We calculated the volume per atom and density for 9 crystals that contain molybdenum, using PET-OMat-S+D3(BJ) in UPET 0.3.1, and collected the results in the table that follows. Unlike the other columns, the mean atomic mass follows from the formula alone.

```json
[
  {"crystal": "WMoTeSe3", "structure": "P3m1", "mean atomic mass (u)": 107, "volume per atom (Å³)": 20.943, "density (g/cm³)": 8.5},
  {"crystal": "W3MoTe2SeS5", "structure": "Pm", "mean atomic mass (u)": 95, "volume per atom (Å³)": 19.796, "density (g/cm³)": 8.0},
  {"crystal": "WMo2Se6", "structure": "Cm", "mean atomic mass (u)": 94, "volume per atom (Å³)": 19.787, "density (g/cm³)": 7.9},
  {"crystal": "Mo2TeSe3", "structure": "P-6m2", "mean atomic mass (u)": 93, "volume per atom (Å³)": 20.816, "density (g/cm³)": 7.4},
  {"crystal": "WMoTeS3", "structure": "P3m1", "mean atomic mass (u)": 84, "volume per atom (Å³)": 18.998, "density (g/cm³)": 7.3},
  {"crystal": "Mo4Se7S", "structure": "P3m1", "mean atomic mass (u)": 81, "volume per atom (Å³)": 19.456, "density (g/cm³)": 6.9},
  {"crystal": "Mo2Se3S", "structure": "P3m1", "mean atomic mass (u)": 77, "volume per atom (Å³)": 19.137, "density (g/cm³)": 6.7},
  {"crystal": "WMo3Se4S4", "structure": "P3m1", "mean atomic mass (u)": 76, "volume per atom (Å³)": 18.648, "density (g/cm³)": 6.8},
  {"crystal": "TaMo3Se3S5", "structure": "P3m1", "mean atomic mass (u)": 72, "volume per atom (Å³)": 18.560, "density (g/cm³)": 6.5}
]
```

The mean atomic mass and the volume per atom go the same way on the whole, in that the higher the one, the larger the other, as a rule rather than without fail. Compare W3MoTe2SeS5 with Mo2TeSe3. The mean atomic mass is higher for W3MoTe2SeS5 (95 u against 93 u), but the volume per atom of W3MoTe2SeS5 is smaller (19.796 Å³ against 20.816 Å³). If you run down the column, WMoTeSe3 has the largest volume per atom at 20.943 Å³, and TaMo3Se3S5 has the smallest at 18.560 Å³.